The band gap, ionisation energy and electron affinity given below were computed for 9 films that contain aluminium at the HSE06@PBE level, with GPAW used for all runs. Geometries were taken from a previous relaxation with PBE.

```
crystal	crystal structure	film	band gap (eV)	ionisation energy (eV)	electron affinity (eV)
Al2InP3(11-20)	P3m1	4.0 Å	2.91	6.31	3.41
Al2CS(11-20)	P3m1	3.5 Å	2.70	5.82	3.12
AlInAs2(11-20)	R3m	4.2 Å	2.41	5.77	3.36
Al4GaAsP4(010)	Cm	7.9 Å	2.09	6.06	3.97
AlGa2SbAs2(100)	Imm2	4.2 Å	1.66	5.37	3.71
Al2Ga2BiSb2As(11-20)	–	9 Å, As at the surface	1.14	4.94	3.79
AlGa2Sb2As(100)	Imm2	8.6 Å	1.04	4.99	3.95
AlGaInAs3(11-20)	P3m1	6.2 Å	1.02	5.50	4.48
Al3Ga3Sb3As2P(10-10)	P31m	6.3 Å	0.94	5.36	4.42
```

The smallest band gap is obtained for Al3Ga3Sb3As2P(10-10) (0.94 eV) and the largest band gap for Al2InP3(11-20) (2.91 eV). Where a crystal has a larger electron affinity than another, its band gap is in most cases smaller. Exceptions exist, such as Al4GaAsP4(010) compared with Al2Ga2BiSb2As(11-20). The electron affinity of Al4GaAsP4(010) (3.97 eV) is larger than that of Al2Ga2BiSb2As(11-20) (3.79 eV), but its band gap (2.09 eV) is larger than 1.14 eV. A pair with nearly identical electron affinity is Al4GaAsP4(010) and AlGa2Sb2As(100), at 3.97 eV and 3.95 eV. Their values of band gap, 2.09 eV and 1.04 eV, are quite different. When only the 6 crystals that contain gallium are considered, the mean band gap is 1.31 eV. The rest average 2.67 eV.